The density and volume per atom of 7 crystals of four elements were calculated with PET-MAD-S 1.6+D3(BJ), using UPET 0.3.1, and are collected in the table. The mean atomic mass needs no calculation beyond the formula itself.

| crystal | structure | density (g/cm³) | mean atomic mass (u) | volume per atom (Å³) |
|---|---|---|---|---|
| Ga8Te2Se3S3 | P3m1 | 4.84 | 72 | 24.56 |
| ZnCd2SeS2 | Imm2 | 5.00 | 72 | 23.96 |
| Y2ScInN4 | R-3m | 6.23 | 49 | 13.11 |
| ZnCdSn2O6 | R3 | 7.06 | 51 | 12.02 |
| Sr2TaAlO6 | Fm-3m | 6.80 | 48 | 11.70 |
| Sc3Ga3WO12 | R3 | 5.85 | 38 | 10.76 |
| Sc4AlGaN6 | Pmmm | 4.79 | 30 | 10.43 |

Ga8Te2Se3S3 has the largest volume per atom in the table (24.56 Å³) and Sc4AlGaN6 the smallest (10.43 Å³). Where the volume per atom is larger, the mean atomic mass is mostly higher too. Compare Y2ScInN4 with ZnCdSn2O6: the volume per atom is 13.11 Å³ and 12.02 Å³ respectively, so Y2ScInN4 has the larger volume per atom, yet its mean atomic mass is lower (49 u against 51 u). Averaged over the 3 crystals that contain scandium, the volume per atom is 11.43 Å³, against 18.06 Å³ for the rest.